Crystals of four elements: elastic constant C44, bulk modulus and Poisson's ratio

Calculated values of elastic constant C44, bulk modulus and Poisson's ratio are tabulated for 19 crystals of four elements. The method is r2SCAN and the program GPAW 26.7.0.

\begin{tabular}{lrrrr}
\hline
crystal & structure & C44 (GPa) & bulk modulus (GPa) & Poisson's ratio \\
\hline
Cs2AgAsBr6 & Fm-3m & 11 & 27.24 & 0.31 \\
ZnCdSeS & P3m1 & 18 & 62.75 & 0.34 \\
Mg4AsBr3Cl2 & P-62m & 19 & 35.00 & 0.34 \\
In2AgAsSe2 & I-4m2 & 21 & 53.48 & 0.35 \\
AlInSbAs & P3m1 & 24 & 55.78 & 0.27 \\
Ga3InSb3As & P3m1 & 25 & 53.40 & 0.26 \\
AlGaInSb3 & P3m1 & 26 & 51.12 & 0.26 \\
GaCuHg2Te4 & I-4 & 27 & 46.72 & 0.32 \\
Mg2InCuS4 & I-42m & 33 & 67.00 & 0.35 \\
AlGaInAs3 & P3m1 & 34 & 68.50 & 0.26 \\
ZnAlPSe & R3m & 36 & 77.79 & 0.28 \\
Li2ZnSiS4 & I-4 & 36 & 48.32 & 0.29 \\
Ga2InSb2As & I-4m2 & 39 & 54.98 & 0.26 \\
Zn2AlAgS4 & I-42m & 39 & 75.93 & 0.33 \\
Ga2CdPbAs4 & I-42m & 40 & 59.96 & 0.28 \\
Al3Ga3As5P & P3m1 & 42 & 77.79 & 0.25 \\
Zn2InCuS4 & I-42m & 45 & 76.59 & 0.32 \\
Ga2CdSiAs4 & I-42m & 53 & 71.18 & 0.26 \\
LiMgPtSn & F-43m & 76 & 96.29 & 0.29 \\
\hline
\end{tabular}

The extremes of elastic constant C44 are LiMgPtSn with 76 GPa and Cs2AgAsBr6 with 11 GPa. There is a general tendency for the elastic constant C44 to increase with the bulk modulus. ZnCdSeS and Li2ZnSiS4 go against this: ZnCdSeS has the higher bulk modulus (62.75 GPa against 48.32 GPa), yet its elastic constant C44 is lower (18 GPa against 36 GPa). In2AgAsSe2 and GaCuHg2Te4 are a further exception. In2AgAsSe2 has the higher bulk modulus (53.48 GPa against 46.72 GPa), yet its elastic constant C44 of 21 GPa is lower than that of GaCuHg2Te4, which is 27 GPa.